## Computed product of resistivity and mean free path, volume per atom and c-axis Drude plasma energy of crystals of space group R-3m

For 12 crystals of space group R-3m, the following table gives the product of resistivity and mean free path, volume per atom and c-axis Drude plasma energy. These values come from calculations with r2SCAN, carried out in the unnamed code.

| crystal | resistivity × mean free path (×10⁻¹⁶ Ω m²) | volume per atom (Å³) | c-axis Drude plasma energy (eV) |
|---|---|---|---|
| Ti2CN | 8.703 | 9.795 | 6.081 |
| Ba2N | 37.561 | 35.568 | 0.561 |
| W4Mo | 8.422 | 15.849 | 7.538 |
| Sc2AsO | 14.426 | 15.420 | 4.368 |
| Ti2C | 12.060 | 13.190 | 2.964 |
| NbVC2 | 9.317 | 10.113 | 4.940 |
| Hf2Al3Ni | 13.777 | 16.089 | 4.274 |
| InAg2 | 8.703 | 19.423 | 8.329 |
| Ca2N | 32.394 | 23.935 | 0.886 |
| Mg2Ni3P | 10.500 | 12.604 | 6.987 |
| Sr2N | 37.393 | 29.800 | 0.956 |
| LaHfN2 | 13.773 | 14.308 | 4.500 |

Ba2N stands out with a product of resistivity and mean free path of 37.561 ×10⁻¹⁶ Ω m², the largest in the table, while the product of resistivity and mean free path of W4Mo, at 8.422 ×10⁻¹⁶ Ω m², is the smallest. On the whole, the c-axis Drude plasma energy and the product of resistivity and mean free path move in opposite directions: where the c-axis Drude plasma energy is higher, the product of resistivity and mean free path is mostly smaller, with some exceptions. A counterexample is provided by Sc2AsO, whose c-axis Drude plasma energy of 4.368 eV is higher than the 2.964 eV of Ti2C, while its product of resistivity and mean free path (14.426 ×10⁻¹⁶ Ω m²) is nevertheless larger than the 12.060 ×10⁻¹⁶ Ω m² of Ti2C. Among the crystals in the table, 5 contain nitrogen. Their mean product of resistivity and mean free path is 25.965 ×10⁻¹⁶ Ω m², whereas the mean for the others is 11.029 ×10⁻¹⁶ Ω m². Along Ca2N 32.394 ×10⁻¹⁶ Ω m², Sr2N 37.393 ×10⁻¹⁶ Ω m², Ba2N 37.561 ×10⁻¹⁶ Ω m², where only one element changes down its group, the product of resistivity and mean free path increases from each crystal to the next.